## A survey of crystals that contain zinc by calculated mean nearest-neighbour distance and effective electron mass

The table below collects the calculated mean nearest-neighbour distance and effective electron mass of 13 crystals that contain zinc, obtained with PBE in the unnamed plane-wave code. Unlike the other columns, the mean atomic mass comes from the formula, not from the calculations.

```
crystal         structure  mean nearest-neighbour distance (Å)  electron mass (mₑ)  mean atomic mass (u)
ZnCdTe2              P3m1                                 2.74               0.063                   108
Zn3Pb3TeSe3S2        P31m                                 2.56               0.505                   104
ZnPbS2               P3m1                                 2.49               0.451                    84
Zn2Cd3Se2S3            Cm                                 2.45               0.104                    72
Mg2Zn2TeSe3          P3m1                                 2.56               0.126                    68
ZnCd4S5              Imm2                                 2.48               0.128                    68
Zn8TeSe3S4             Pm                                 2.40               0.120                    63
ZnGeAsP        I2_12_12_1                                 2.40               0.044                    61
HfZnO3                 Cm                                 1.98               0.378                    58
HfZn2SnO6              R3                                 2.01               0.283                    52
SrZnSn2O6          P4/mmm                                 2.19               0.214                    49
MgZn3Cd2O6           P31m                                 2.02               0.142                    45
Mg4ZnO5              I4/m                                 2.12               0.319                    24
```

Of the crystals listed, ZnCdTe2 has the largest mean nearest-neighbour distance, 2.74 Å, and HfZnO3 the smallest, 1.98 Å. In general, a higher mean atomic mass goes together with a larger mean nearest-neighbour distance, though not in every case. One exception is HfZnO3: its mean atomic mass is higher than that of Mg4ZnO5 (58 u against 24 u), yet its mean nearest-neighbour distance, 1.98 Å, is smaller than that of Mg4ZnO5, 2.12 Å.